## Density, formation energy and band gap of crystals that contain phosphorus, calculated values

Listed in this table are 14 crystals that contain phosphorus, together with their density, formation energy and band gap. All values were calculated with PBE+D3 using SIESTA 5.4.2.

```
crystal,structure,density (g/cm³),formation energy (eV/atom),band gap (eV)
Al2PN,R3m,2.7,-0.766,0.00
Ga2In2SbP3,Cmm2,4.7,-0.224,0.00
In4SbP3,P-43m,4.9,-0.174,0.00
In6Sb2As3P,P31m,5.3,-0.198,0.00
In5As3P2,R3m,5.1,-0.240,0.00
In2AsP,R3m,5.0,-0.253,0.00
Ga3SbAsP,Imm2,4.9,-0.278,0.18
B2PN,Amm2,2.6,-0.462,0.37
ZnGeAsP,I2_12_12_1,4.6,-0.160,0.63
AlGaIn2P4,Cm,4.0,-0.359,1.12
MgSnP2,I-42d,3.4,-0.351,1.32
GaP,wurtzite,4.0,-0.429,1.37
Al7GaP8,R3m,2.5,-0.615,1.50
Na3PS4,P-42_1c,2.3,-1.087,2.12
```

Taking separately the 4 crystals that contain antimony, one obtains a mean band gap of 0.04 eV. The remaining crystals give 0.84 eV. Taken as a whole, the table shows a lower density for crystals whose band gap is larger. The tendency does not hold for ZnGeAsP and Al2PN. With a band gap of 0.63 eV, ZnGeAsP lies above Al2PN at 0.00 eV, yet the density of ZnGeAsP is higher, with 4.6 g/cm³ against 2.7 g/cm³.

With PBE+D3, calculated band gaps generally fall below those found by measurement.